Crystals that contain tantalum, with calculated mean nearest-neighbour distance and density

UPET was used to calculate the mean nearest-neighbour distance and density of 16 crystals that contain tantalum with PET-OMAD-S, and the results were entered in the table. The mean atomic mass listed for each crystal followed from its formula and was not computed.

```
crystal    structure  mean nearest-neighbour distance (Å)  mean atomic mass (u)  density (g/cm³)
TaVIn2O8        Amm2                               1.8300                 49.13              5.7
TiTaSiC3        C222                               1.9621                 48.82              6.5
TaNbVN3         P3m1                               2.1472                 61.14             10.2
TaMo4CN4       P-6m2                               2.1688                 63.28             10.4
Ta2N            R-3m                               2.1692                125.30             15.9
HfTa2C3        P-3m1                               2.2349                 96.07             14.1
Ta3W3B2P2       Amm2                               2.3276                117.79             14.9
TaGeP2Cl        Ima2                               2.3759                 70.20              5.5
TaVP2             C2                               2.4048                 73.46              8.5
Ta2VSi6         C222                               2.5151                 64.59              7.8
Ta2Al       P4_2/mnm                               2.6405                129.63             12.9
TaNbRu2       P4/mmm                               2.6918                119.00             12.7
Ta6SnPb         Pm-3                               2.7003                176.45             15.9
TaNbW2Mo2       Amm2                               2.7162                138.91             14.3
Ta3Al5        P4/mmm                               2.7705                 84.72              8.8
TaNbTe8         P422                               2.8700                129.47              7.5
```

The table showed a tendency for crystals of larger mean nearest-neighbour distance to have a higher mean atomic mass. An exception was Ta2VSi6: its mean nearest-neighbour distance of 2.5151 Å was larger than the 2.1692 Å of Ta2N, yet its mean atomic mass, 64.59 u, was lower than that of Ta2N, 125.30 u. TaNbRu2 and Ta6SnPb had nearly the same mean nearest-neighbour distance, 2.6918 Å and 2.7003 Å, but clearly different values of mean atomic mass, 119.00 u and 176.45 u. TaNbTe8 showed the largest mean nearest-neighbour distance in the table (2.8700 Å), while the smallest mean nearest-neighbour distance, 1.8300 Å, was found for TaVIn2O8.